## Calculated mean nearest-neighbour distance and band gap of crystals that contain scandium

We calculate the mean nearest-neighbour distance and band gap of 18 crystals that contain scandium with r2SCAN, using VASP, and collect the results in the table below.

| crystal | mean nearest-neighbour distance (Å) | band gap (eV) |
|---|---|---|
| ScIr2 (cubic Laves) | 2.757 | 0.00 |
| Sc2Ge2B (I4/mmm) | 2.236 | 0.00 |
| La2ScAlO6 (P-6m2) | 2.050 | 3.65 |
| YSc3ZrHfO10 (Cm) | 2.063 | 5.02 |
| Ba2ScBiO6 (P4/mmm) | 2.238 | 0.00 |
| Sc2PbB2S7 (R32) | 2.039 | 2.52 |
| CsNa2ScF6 (I4/m) | 2.200 | 5.76 |
| ScGe4Sn3 (Pm-3m) | 2.853 | 0.00 |
| ScAl2InAs4 (I4/mmm) | 2.728 | 0.00 |
| ScAl4Ga2InP8 (Pm) | 2.384 | 1.39 |
| LaScAg2O4 (P2/c) | 2.106 | 2.76 |
| YScAlN3 (C2/m) | 2.095 | 0.76 |
| ScAs (NiAs type) | 2.769 | 0.00 |
| Li2ScBiS4 (C2/m) | 2.641 | 1.87 |
| YScO3 (P2_1/m) | 2.095 | 4.65 |
| ScGaO3 (R3m) | 2.030 | 2.65 |
| Sc4AlGa2BN8 (P1) | 1.864 | 1.94 |
| Mg2ScCuS4 (Amm2) | 2.384 | 0.61 |

The mean nearest-neighbour distance is 2.238 Å for Ba2ScBiO6 and 2.200 Å for CsNa2ScF6, almost equal. The band gap, however, is 0.00 eV for Ba2ScBiO6 and 5.76 eV for CsNa2ScF6. As the mean nearest-neighbour distance rises, the band gap tends to fall. The tendency breaks for CsNa2ScF6 and Sc4AlGa2BN8. With 2.200 Å against 1.864 Å, the mean nearest-neighbour distance of CsNa2ScF6 is larger, yet its band gap (5.76 eV) is larger than that of Sc4AlGa2BN8 (1.94 eV). Split the table into the 3 crystals that contain yttrium and the rest. The mean band gap is 3.48 eV in the first group and 1.54 eV in the second.